Calculated with SCAN in VASP, the minimum direct gap and lattice parameter c of 7 crystals of space group I-4m2 that contain fluorine are collected in the table below.

| crystal | minimum direct gap (eV) | c (Å) |
|---|---|---|
| KInF4 | 4.82 | 3.244 |
| KScF4 | 6.44 | 3.247 |
| KGaF4 | 6.09 | 3.428 |
| KAlF4 | 7.46 | 3.525 |
| CsScF4 | 7.24 | 3.656 |
| CsGaF4 | 6.47 | 3.907 |
| CsAlF4 | 7.61 | 4.004 |

At the top of the lattice parameter c range sits CsAlF4 with 4.004 Å. At the bottom is KInF4 with 3.244 Å. Where lattice parameter c is larger, minimum direct gap is usually larger too. Compare CsGaF4 with KAlF4. The lattice parameter c of CsGaF4 is larger (3.907 Å against 3.525 Å), yet its minimum direct gap (6.47 eV) is smaller than that of KAlF4 (7.46 eV). Along the series KAlF4 3.525 Å, KGaF4 3.428 Å, KInF4 3.244 Å, one element moves down its group and the lattice parameter c falls at each step. With a lattice parameter c of 3.244 Å for KInF4 and 3.247 Å for KScF4, the two are close in lattice parameter c. Their minimum direct gaps, 4.82 eV and 6.44 eV, are not. Mean lattice parameter c: 3.361 Å for the 4 crystals that contain potassium, 3.856 Å for all others.